## Calculated density of states near the Fermi level and maximum atomic spin moment of point defects in crystals that contain cobalt

Values of density of states near the Fermi level and maximum atomic spin moment are given for 10 point defects in crystals that contain cobalt. They were obtained from PW91 calculations run in SIESTA. The geometries were taken from a prior relaxation with PBEsol.

| crystal | crystal structure | defect | DOS within 0.4 eV of the Fermi level (states/eV per atom) | max. spin moment of an atom (μB) |
|---|---|---|---|---|
| BeCo2Si | Heusler | Co-on-Be antisite, cell of 32 atoms | 0.6 | 1.024 |
| Fe3Co3O8 | R-3m | Fe-on-Co antisite (6-fold site), cell of 28 atoms | 0.7 | 2.296 |
| Al3CoNi | R3m | 14.3% Zn | 0.8 | 1.223 |
| Al2CoAg | P4/mmm | Ag vacancy, cell of 31 atoms | 0.4 | 0.549 |
| FeCo4Ni | P3m1 | 6.25% Ga, +1% biaxial strain in the (0001) plane | 1.0 | 2.443 |
| Al4Co2AgRu | R-3m | Au-doped, cell of 32 atoms | 0.5 | 0.459 |
| LiCoAs | P4/nmm | As-on-Li antisite, cell of 24 atoms | 0.6 | 0.163 |
| Li3FeCo2O6 | C2/m | O vacancy (next to 1 Co, 2 Fe and 3 Li), cell of 35 atoms | 0.2 | 3.933 |
| CoNi3PdPt3 | P-4m2 | 16.7% Cu | 1.2 | 1.888 |
| Fe2CoNi3B6 | Amm2 | Pd-doped, cell of 24 atoms | 0.4 | 1.219 |

The data show no systematic dependence of maximum atomic spin moment on density of states near the Fermi level. The maximum atomic spin moment ranges from 0.163 μB for the As-on-Li antisite in LiCoAs to 3.933 μB for the O vacancy in Li3FeCo2O6. For the 4 members that contain iron, the mean maximum atomic spin moment is 2.473 μB. For all other members it is 0.884 μB.